We ran MS1 calculations in VASP 6.6.1 for 6 crystals of space group I4/mmm that contain oxygen, and the table shows the resulting band gap, lattice parameter a and formation energy.

```
crystal	band gap (eV)	a (Å)	formation energy (eV/atom)
Ba4ZrHfTi2O12	2.27	5.82	-3.382
Ba3Ga2O6	1.26	3.99	-2.419
Ba2ZrO4	3.54	4.21	-3.264
Ba3Tl2O6	0.00	4.38	-1.848
Ca2ZrO4	3.56	4.10	-3.195
Ba3In2O6	1.13	4.23	-2.275
```

The formation energy spans from -3.382 eV/atom for Ba4ZrHfTi2O12 up to -1.848 eV/atom for Ba3Tl2O6. Crystals with a higher formation energy tend to have a smaller band gap, though not in every case. One exception is Ca2ZrO4. Its formation energy is higher than that of Ba4ZrHfTi2O12 (-3.195 eV/atom against -3.382 eV/atom), yet its band gap is larger (3.56 eV against 2.27 eV).